Collected here are 16 crystals that contain titanium together with their densities of states near the Fermi level, as calculated in SIESTA 5.4.2 with PBE. Before these calculations, the structures were relaxed with r2SCAN, which is not the method used for the values themselves. Unlike the other columns, the mean atomic mass is not calculated but taken from the chemical formula.

| crystal | structure | DOS within 0.2 eV of the Fermi level (states/eV per atom) | mean atomic mass (u) |
|---|---|---|---|
| TiAlN2 | P4/nmm | 0.19 | 25.72 |
| Sr2TiNbO6 | P4/mmm | 0.19 | 41.20 |
| Hf3TiN4 | Imm2 | 0.28 | 79.92 |
| Ti2Ta2NbC5 | Imm2 | 0.33 | 61.06 |
| HfTi2CN2 | I4/mmm | 0.37 | 52.37 |
| Hf2Ti2VN5 | C2/m | 0.37 | 57.37 |
| ZrHfTi2N2 | Amm2 | 0.49 | 65.58 |
| ZrTi2VN2 | Amm2 | 0.56 | 44.32 |
| Ti3Al5 | Pmmm | 0.59 | 34.81 |
| TiTaAl2 | P4/mmm | 0.68 | 70.70 |
| TiCuIrW | P4mm | 0.72 | 121.87 |
| TiWGe | P-62m | 0.86 | 101.45 |
| Ti4W2CN | P-3m1 | 0.87 | 73.15 |
| TiTaRu2 | P-6m2 | 0.94 | 107.74 |
| TiTaWMo | Pmmn | 1.00 | 127.15 |
| TiCuPtW | P4mm | 1.01 | 122.58 |

The mean atomic mass and the density of states near the Fermi level largely go together: a higher mean atomic mass usually comes with a higher density of states near the Fermi level. Hf3TiN4 and Ti3Al5 provide a counterexample. The mean atomic mass of Hf3TiN4 is higher (79.92 u against 34.81 u), but the density of states near the Fermi level of Hf3TiN4 is lower (0.28 states/eV per atom against 0.59 states/eV per atom). Ti2Ta2NbC5 and ZrTi2VN2 also go against the tendency. With 61.06 u for Ti2Ta2NbC5 and 44.32 u for ZrTi2VN2, Ti2Ta2NbC5 has the higher mean atomic mass, and yet its density of states near the Fermi level of 0.33 states/eV per atom is lower than that of ZrTi2VN2 at 0.56 states/eV per atom. The 5 crystals that contain tungsten have a mean density of states near the Fermi level of 0.89 states/eV per atom, against 0.45 states/eV per atom for the others.